For this exercise we take 18 films that contain germanium and tabulate their mean nearest-neighbour distance, surface energy, work function and density of states near the Fermi level. Every value was calculated with PBE, using Quantum ESPRESSO 7.5.

<table>
<tr><th>crystal</th><th>crystal structure</th><th>film</th><th>mean nearest-neighbour distance (Å)</th><th>surface energy (J/m²)</th><th>work function (eV)</th><th>DOS within 0.2 eV of the Fermi level (states/eV per atom)</th></tr>
<tr><td>Si4GeC3(010)</td><td>Cm</td><td>4.8 Å</td><td>1.9136</td><td>1.3</td><td>4.96</td><td>0.3</td></tr>
<tr><td>Ge3C(11-20)</td><td>R3m</td><td>5.5 Å</td><td>2.1050</td><td>0.6</td><td>4.61</td><td>0.5</td></tr>
<tr><td>Ni2SiGe(010)</td><td>Pmc2_1</td><td>5.8 Å</td><td>2.2836</td><td>1.9</td><td>4.32</td><td>0.6</td></tr>
<tr><td>CoNiSiGe(010)</td><td>Pmn2_1</td><td>10.6 Å</td><td>2.3217</td><td>2.0</td><td>4.69</td><td>0.8</td></tr>
<tr><td>NiPdGe2(010)</td><td>P2_1/m</td><td>5.3 Å</td><td>2.3721</td><td>1.1</td><td>4.40</td><td>0.4</td></tr>
<tr><td>NiGe(100)</td><td>Pnma</td><td>10.8 Å</td><td>2.3738</td><td>1.7</td><td>4.62</td><td>0.5</td></tr>
<tr><td>CoAuGe2(100)</td><td>Pmn2_1</td><td>7.3 Å</td><td>2.3844</td><td>0.5</td><td>4.51</td><td>0.5</td></tr>
<tr><td>NiPdGe(100)</td><td>P4/nmm</td><td>7.3 Å</td><td>2.4140</td><td>1.5</td><td>4.57</td><td>0.5</td></tr>
<tr><td>MnCoGe(11-20)</td><td>P6_3/mmc</td><td>6.1 Å</td><td>2.4421</td><td>1.6</td><td>4.65</td><td>0.9</td></tr>
<tr><td>YNi2Ge2(100)</td><td>I4/mmm</td><td>6.1 Å</td><td>2.4482</td><td>1.5</td><td>4.15</td><td>0.7</td></tr>
<tr><td>TiSiGe(110)</td><td>F222</td><td>4.3 Å</td><td>2.5174</td><td>1.6</td><td>3.81</td><td>0.5</td></tr>
<tr><td>VMoGe4(010)</td><td>P2_1/m</td><td>3.4 Å</td><td>2.5317</td><td>1.5</td><td>4.44</td><td>1.3</td></tr>
<tr><td>LaCu2Ge2(100)</td><td>I4/mmm</td><td>8.5 Å</td><td>2.5831</td><td>1.3</td><td>3.91</td><td>0.5</td></tr>
<tr><td>LaRhGe3(100)</td><td>I4mm</td><td>6.7 Å</td><td>2.5990</td><td>0.9</td><td>3.92</td><td>0.4</td></tr>
<tr><td>Ti2SiGe(100)</td><td>C2/m</td><td>4.4 Å</td><td>2.6343</td><td>0.9</td><td>3.63</td><td>0.5</td></tr>
<tr><td>ZrGe(010)</td><td>Pnma</td><td>5.9 Å</td><td>2.6491</td><td>1.5</td><td>3.69</td><td>0.4</td></tr>
<tr><td>Y2AlGe2Sn(100)</td><td>C2/m</td><td>20.8 Å</td><td>2.8619</td><td>1.1</td><td>2.99</td><td>0.4</td></tr>
<tr><td>SiGePb4(101)</td><td>P4/mmm</td><td>16.6 Å</td><td>3.0434</td><td>0.4</td><td>3.67</td><td>0.5</td></tr>
</table>

The mean nearest-neighbour distance and the work function broadly move in opposite directions: the crystals with a larger mean nearest-neighbour distance are, for the most part, those with a smaller work function. Compare MnCoGe(11-20) with Ni2SiGe(010): MnCoGe(11-20) has the larger mean nearest-neighbour distance, 2.4421 Å as against 2.2836 Å, and yet its work function (4.65 eV) is larger than that of Ni2SiGe(010) (4.32 eV).